Table of maximum shift of a host atom, outward shift of the neighbours and defect formation energy, scandium vacancies

The table lists maximum shift of a host atom, outward shift of the neighbours and defect formation energy for 10 scandium vacancies. All values were calculated with MACE-MPA-0 in MACE.

| crystal | crystal structure | defect | max. shift of a host atom (Å) | mean outward shift of neighbours (Å) | defect formation energy (eV) |
|---|---|---|---|---|---|
| YSc | WC type | Sc vacancy, −2.4% biaxial strain in the (0001) plane, cell of 35 atoms | 0.1 | 0.038 | 1.70 |
| ScCu | CsCl type | Sc vacancy, cell of 31 atoms | 0.1 | 0.090 | 1.75 |
| ScBAs2 | Cm | Sc vacancy (12-fold site), cell of 35 atoms | 0.4 | 0.063 | 2.94 |
| ScTaInC | P-6m2 | Sc vacancy, cell of 31 atoms | 0.1 | 0.076 | 3.54 |
| Sc4Se3S3 | – | Sc vacancy (site 1 of 2), sheet, cell of 19 atoms | 0.8 | 0.227 | 4.79 |
| ScTaC2 | R-3m | Sc vacancy, cell of 27 atoms | 0.1 | 0.082 | 6.35 |
| Sc3AlGa2N6 | Cm | Sc vacancy (site 1 of 3), cell of 35 atoms | 0.2 | 0.164 | 7.20 |
| Sc3InN4 | I4/mmm | Sc vacancy (site 1 of 2), cell of 31 atoms | 0.2 | 0.128 | 7.55 |
| ScAl2InN4 | P3m1 | Sc vacancy, cell of 31 atoms | 0.2 | 0.096 | 8.53 |
| Sc2GaInO6 | R3 | Sc vacancy (site 2 of 2), cell of 39 atoms | 0.3 | 0.214 | 12.39 |

A larger outward shift of the neighbours mostly goes with a higher defect formation energy. Compare the Sc vacancy in Sc4Se3S3 and the Sc vacancy in ScAl2InN4. For the Sc vacancy in Sc4Se3S3, the outward shift of the neighbours is 0.227 Å, for the Sc vacancy in ScAl2InN4 it is 0.096 Å. So the outward shift of the neighbours of the Sc vacancy in Sc4Se3S3 is larger. But the defect formation energy of the Sc vacancy in Sc4Se3S3, 4.79 eV, is lower than that of the Sc vacancy in ScAl2InN4, 8.53 eV. The outward shift of the neighbours is largest for the Sc vacancy in Sc4Se3S3 (0.227 Å) and smallest for the Sc vacancy in YSc (0.038 Å). Conditions: neutral defects, with atoms exchanged with the pure elements.